**Volume per atom and lattice parameter b for a set of crystals of space group C222 that contain germanium**

For 6 crystals of space group C222 that contain germanium, the volume per atom and lattice parameter b below were calculated with PBEsol in Quantum ESPRESSO.

```json
[
  {"crystal": "Ge2BiSb3Te8", "volume per atom (Å³)": 31.24, "b (Å)": 11.985},
  {"crystal": "Ge2BiSb3Se8", "volume per atom (Å³)": 25.75, "b (Å)": 11.209},
  {"crystal": "Ge2BiSb3S8", "volume per atom (Å³)": 22.87, "b (Å)": 10.785},
  {"crystal": "HfTi2TaSi4Ge4", "volume per atom (Å³)": 15.23, "b (Å)": 8.717},
  {"crystal": "Ta3Si4Ge2", "volume per atom (Å³)": 14.78, "b (Å)": 8.364},
  {"crystal": "Ti2MoSi4Ge2", "volume per atom (Å³)": 14.10, "b (Å)": 8.217}
]
```

Sorted by volume per atom, the crystals stand in exactly the same order as sorted by lattice parameter b. The lattice parameter b grows at every step along Ge2BiSb3S8 10.785 Å, Ge2BiSb3Se8 11.209 Å, Ge2BiSb3Te8 11.985 Å, where one element moves down its group. Split the table: 3 crystals contain silicon, with a mean lattice parameter b of 8.433 Å. The others average 11.326 Å.